The table below lists the lattice parameter a and minimum optical phonon frequency of 7 crystals of the WC type, as they were calculated with MACE-MPA-0 in MACE 0.3.16.

```
crystal  a (Å)  min. optical phonon at Γ (cm⁻¹)
ZrTe     3.742                              175
AgSn     3.353                               62
MoN      2.829                              514
WN       2.812                              469
CrN      2.674                              307
CoRh     2.665                              157
MnCo     2.464                              151
```

Among the crystals of the table, ZrTe had the largest lattice parameter a, at 3.742 Å, and MnCo the smallest, at 2.464 Å. The minimum optical phonon frequency and the lattice parameter a did not show any clear connection here. The series CrN 2.674 Å, MoN 2.829 Å, WN 2.812 Å, in which one element moved down its group, showed no steady trend in the lattice parameter a.